The table below lists the density of states near the Fermi level, work function and surface energy of 15 films with (110) faces, all calculated with PBEsol in SIESTA.

<table>
<tr><th>crystal</th><th>crystal structure</th><th>film</th><th>DOS within 0.2 eV of the Fermi level (states/eV per atom)</th><th>work function (eV)</th><th>surface energy (J/m²)</th></tr>
<tr><td>AlNiCu2(110)</td><td>F-43m</td><td>6.0 Å</td><td>0.497</td><td>4.823</td><td>2.1</td></tr>
<tr><td>Fe2CoAu(110)</td><td>Pmmm</td><td>4.3 Å</td><td>1.012</td><td>4.793</td><td>2.1</td></tr>
<tr><td>WMoSi4(110)</td><td>Cmme</td><td>5.9 Å</td><td>0.541</td><td>4.786</td><td>2.9</td></tr>
<tr><td>Fe(110)</td><td>bcc</td><td>11.8 Å</td><td>1.020</td><td>4.726</td><td>3.1</td></tr>
<tr><td>AlNi(110)</td><td>CsCl type</td><td>10.1 Å</td><td>0.496</td><td>4.688</td><td>2.0</td></tr>
<tr><td>CoNi2Cu2(110)</td><td>I4/mmm</td><td>3.5 Å</td><td>1.318</td><td>4.640</td><td>2.7</td></tr>
<tr><td>FeCo2Ge(110)</td><td>Heusler</td><td>4.0 Å</td><td>0.888</td><td>4.545</td><td>2.2</td></tr>
<tr><td>AlCu(110)</td><td>P4/mmm</td><td>10.0 Å</td><td>0.291</td><td>4.439</td><td>1.4</td></tr>
<tr><td>TaNbP2(110)</td><td>Pmm2</td><td>3.5 Å</td><td>0.816</td><td>4.275</td><td>2.5</td></tr>
<tr><td>Nb(110)</td><td>bcc</td><td>9.3 Å</td><td>1.262</td><td>4.165</td><td>2.4</td></tr>
<tr><td>ScTaGa2As2(110)</td><td>F222</td><td>8.8 Å</td><td>0.295</td><td>3.947</td><td>0.9</td></tr>
<tr><td>LiAl(110)</td><td>Fd-3m</td><td>6.7 Å</td><td>0.255</td><td>3.794</td><td>0.9</td></tr>
<tr><td>ZrCd2(110)</td><td>I4/mmm</td><td>11.0 Å</td><td>0.776</td><td>3.591</td><td>1.5</td></tr>
<tr><td>TaNbC2(110)</td><td>P4/mmm</td><td>4.5 Å</td><td>0.347</td><td>3.235</td><td>2.0</td></tr>
<tr><td>Ta3Mo3N4(110)</td><td>P4mm</td><td>4.3 Å</td><td>0.866</td><td>3.147</td><td>2.4</td></tr>
</table>

Crystals with a higher density of states near the Fermi level tend to have a higher surface energy as well, though not in every case. An example that goes the other way: the density of states near the Fermi level of Fe2CoAu(110) (1.012 states/eV per atom) is higher than that of WMoSi4(110) (0.541 states/eV per atom), and still Fe2CoAu(110) has a lower surface energy, 2.1 J/m² compared with 2.9 J/m². At the upper end of the density of states near the Fermi level range is CoNi2Cu2(110), with 1.318 states/eV per atom. At the lower end is LiAl(110), with 0.255 states/eV per atom.